# Density, band gap and volume per atom for crystals that contain zinc

This table collects calculated density, band gap and volume per atom for 9 crystals that contain zinc, obtained with PBE as implemented in Quantum ESPRESSO. No calculation is needed for the mean atomic mass, which is determined by the formula.

```
crystal     structure  density (g/cm³)  band gap (eV)  volume per atom (Å³)  mean atomic mass (u)
Sc3Zn2GaO8       R-3m              4.6            2.9                 11.83                  33.1
Li2ZnO2        P2_1/c              3.4            2.4                 10.72                  22.3
Zn2SeS         Pmc2_1              4.6            1.5                 21.77                  60.4
Zn3SeS2          C222              4.9            1.0                 19.17                  56.5
Zn2SO           P-4m2              4.7            0.6                 15.83                  44.7
Ba2ZnBiAs        Ima2              5.9            0.4                 34.85                 124.8
MgZn2Hg2O5       C2/m              8.7            0.0                 12.17                  63.6
LiZnSb         P4/nmm              5.1            0.0                 20.97                  64.7
ZnAg2O2        P2_1/c              6.9            0.0                 15.01                  62.6
```

At 34.85 Å³, the volume per atom of Ba2ZnBiAs is the largest in the table, while Li2ZnO2 has the smallest, 10.72 Å³. Crystals with a larger volume per atom mostly have a higher mean atomic mass as well. For Zn3SeS2 and MgZn2Hg2O5, the tendency is reversed. Although Zn3SeS2 has the larger volume per atom (19.17 Å³ against 12.17 Å³), its mean atomic mass of 56.5 u is lower than that of MgZn2Hg2O5, 63.6 u. The 5 crystals that contain oxygen have a mean volume per atom of 13.11 Å³, while the others average 24.19 Å³.